# Calculated volume per atom, formation energy, minimum direct gap and effective electron mass of crystals of space group Pmn2_1

Here is what I got for 12 crystals of space group Pmn2_1. The table lists their volume per atom, formation energy, minimum direct gap and effective electron mass, all calculated with PBEsol in the unnamed plane-wave code.

| crystal | volume per atom (Å³) | formation energy (eV/atom) | minimum direct gap (eV) | electron mass (mₑ) |
|---|---|---|---|---|
| HfWO5 | 14.16 | −2.65 | 1.07 | 0.739 |
| CsRbPb2Cl6 | 31.43 | −1.55 | 3.34 | 0.806 |
| CsRbPb2Br6 | 35.67 | −1.41 | 2.82 | 0.612 |
| CsRbPb2I6 | 42.81 | −1.20 | 2.39 | 0.479 |
| Li3PS4 | 19.28 | −0.96 | 2.68 | 0.821 |
| GaInS2 | 21.35 | −0.57 | 1.71 | 0.288 |
| BaCaH4 | 14.47 | −0.54 | 2.88 | 1.155 |
| RuTeSe | 20.22 | −0.38 | 1.12 | 0.754 |
| Al2SbAs | 25.83 | −0.26 | 0.83 | 0.342 |
| Ag3PS4 | 20.64 | −0.20 | 0.98 | 0.193 |
| OsTeSe | 20.47 | −0.13 | 0.99 | 0.374 |
| GaAlSb2 | 28.83 | −0.11 | 0.43 | 0.140 |

I get the largest effective electron mass for BaCaH4, 1.155 mₑ, and the smallest effective electron mass for GaAlSb2, 0.140 mₑ. As a rough trend, the entries with a larger effective electron mass also have a larger minimum direct gap.

One case that doesn't fit is HfWO5 compared with CsRbPb2I6. The effective electron mass of HfWO5 is 0.739 mₑ and that of CsRbPb2I6 is 0.479 mₑ, but the minimum direct gap of HfWO5 (1.07 eV) is smaller than the 2.39 eV of CsRbPb2I6. RuTeSe and CsRbPb2Br6 break the trend as well. RuTeSe has the larger effective electron mass of the two (0.754 mₑ vs. 0.612 mₑ), but its minimum direct gap of 1.12 eV is smaller than the 2.82 eV I get for CsRbPb2Br6. Going down the group (CsRbPb2Cl6 0.806 mₑ, CsRbPb2Br6 0.612 mₑ, CsRbPb2I6 0.479 mₑ), the effective electron mass falls at every step.